Calculated density, volume per atom and band gap of crystals of space group P2/m

The following 9 crystals of space group P2/m were calculated with PBE+D3(BJ) in CP2K, and the table gives their density, volume per atom and band gap. The mean atomic mass requires no calculation beyond the formula of each crystal.

```
crystal,density (g/cm³),volume per atom (Å³),band gap (eV),mean atomic mass (u)
MgInTe2I,5.210,33.2,0.00,104.25
ZnGaHgSb2,7.572,25.4,0.00,115.84
CuSbCl4,3.674,24.6,0.51,54.52
InAg7O4,7.074,18.3,0.22,77.83
NaMgHCl2,2.206,17.9,4.33,23.84
InCu7O4,6.087,14.2,0.00,51.97
AuBiH4O4,6.715,11.7,2.12,47.40
AgBiH4O4,5.602,11.4,0.85,38.49
CuBiH4O4,5.511,10.3,0.00,34.06
```

The largest volume per atom in the table belongs to MgInTe2I (33.2 Å³), the smallest to CuBiH4O4 (10.3 Å³). There is a tendency for the volume per atom to be larger in crystals whose mean atomic mass is higher, with some exceptions. The tendency does not hold for AuBiH4O4 compared with NaMgHCl2. With a higher mean atomic mass (47.40 u, against 23.84 u for NaMgHCl2), AuBiH4O4 has a smaller volume per atom, 11.7 Å³ against 17.9 Å³. Splitting the table by whether the crystals contain oxygen gives mean volumes per atom of 13.2 Å³ for those 5 crystals and 25.3 Å³ for the others. Going down the group with the other elements unchanged (CuBiH4O4 10.3 Å³, AgBiH4O4 11.4 Å³, AuBiH4O4 11.7 Å³), the volume per atom increases at each step.